Outward shift of the neighbours and maximum shift of a host atom computed for point defects in crystals that contain bismuth

For 8 point defects in crystals that contain bismuth we compute the outward shift of the neighbours and maximum shift of a host atom with PBE+D3(BJ), using Quantum ESPRESSO, and collect the results in the table below.

<table>
<tr><th>crystal</th><th>crystal structure</th><th>defect</th><th>mean outward shift of neighbours (Å)</th><th>max. shift of a host atom (Å)</th></tr>
<tr><td>BiF5</td><td>I4/m</td><td>Bi vacancy, cell of 23 atoms</td><td>-0.39</td><td>2.22</td></tr>
<tr><td>BiI</td><td>C2/m</td><td>I vacancy (site 1 of 2), cell of 23 atoms</td><td>-0.39</td><td>0.48</td></tr>
<tr><td>Bi2SbTe3</td><td>P3m1</td><td>Bi vacancy (site 3 of 4), cell of 35 atoms</td><td>-0.41</td><td>0.42</td></tr>
<tr><td>BiSb3Te6</td><td>R3m</td><td>Te vacancy (site 6 of 6), cell of 29 atoms</td><td>-0.15</td><td>0.33</td></tr>
<tr><td>LiBiO2</td><td>Pmm2</td><td>O vacancy (next to 2 Li), +4.5% biaxial strain in the (100) plane, cell of 31 atoms</td><td>0.22</td><td>0.31</td></tr>
<tr><td>Bi3Te2Se</td><td>P3m1</td><td>Se vacancy (site 2 of 2), cell of 35 atoms</td><td>-0.20</td><td>0.20</td></tr>
<tr><td>Bi4Se3</td><td>R-3m</td><td>Se vacancy (6-fold site), cell of 27 atoms</td><td>-0.11</td><td>0.15</td></tr>
<tr><td>In2BiSb</td><td>P4mm</td><td>Bi-on-In antisite, cell of 32 atoms</td><td>0.05</td><td>0.10</td></tr>
</table>

The maximum shift of a host atom and the outward shift of the neighbours largely run against each other: where the maximum shift of a host atom is larger, the outward shift of the neighbours is usually smaller. The O vacancy in LiBiO2 and the Se vacancy in Bi4Se3 depart from the trend. With a maximum shift of a host atom of 0.31 Å, the O vacancy in LiBiO2 exceeds the Se vacancy in Bi4Se3 (0.15 Å), yet the outward shift of the neighbours of the O vacancy in LiBiO2, 0.22 Å, is larger than that of the Se vacancy in Bi4Se3, -0.11 Å.